### Net spin moment per atom outside the frozen 4f shells, volume per atom and formation energy of crystals that contain iron: calculated values

The following table presents the net spin moment per atom outside the frozen 4f shells, volume per atom and formation energy of 10 crystals that contain iron, as calculated with PBE using VASP 6.6.1. The mean atomic mass follows from the formula of each compound and is included for reference, not as a calculated result.

```
crystal     structure  mean atomic mass (u)  net moment per atom, without frozen 4f (μB)  volume per atom (Å³)  formation energy (eV/atom)
TmFe12C6         R-3m                 47.95                                        0.000                   9.4                        0.01
TbFe4B4        P4_2/n                 47.28                                        0.084                  10.2                       −0.48
Er2FeC4          Ibam                 62.63                                        0.000                  12.6                       −0.32
Li2TbFe9         R-3m                 56.28                                        1.469                  13.6                        0.14
La3Dy4Fe16      I-42m                 85.23                                        1.357                  17.0                        0.10
Tm3FeP3          C2/m                 93.65                                        0.000                  18.3                       −1.17
Tm3FeSi3         C2/m                 92.41                                        0.000                  18.9                       −0.75
TbFeAg           Pnma                107.55                                        0.637                  19.9                        0.08
ErFeSn4          Pmma                116.32                                        0.281                  24.0                       −0.07
Sm11In9Fe4       Cmmm                121.28                                        0.219                  25.4                       −0.32
```

The 3 crystals that contain thulium have a mean net spin moment per atom outside the frozen 4f shells of 0.000 μB, while the remaining crystals have a mean of 0.578 μB. The table shows a tendency for the formation energy to increase along with the net spin moment per atom outside the frozen 4f shells, such that crystals with a larger net spin moment per atom outside the frozen 4f shells mostly have a higher formation energy. A counterexample is provided by TbFe4B4 and TmFe12C6. With a net spin moment per atom outside the frozen 4f shells of 0.084 μB, TbFe4B4 exceeds the 0.000 μB of TmFe12C6 in this respect, yet its formation energy is lower: −0.48 eV/atom, as opposed to 0.01 eV/atom for TmFe12C6.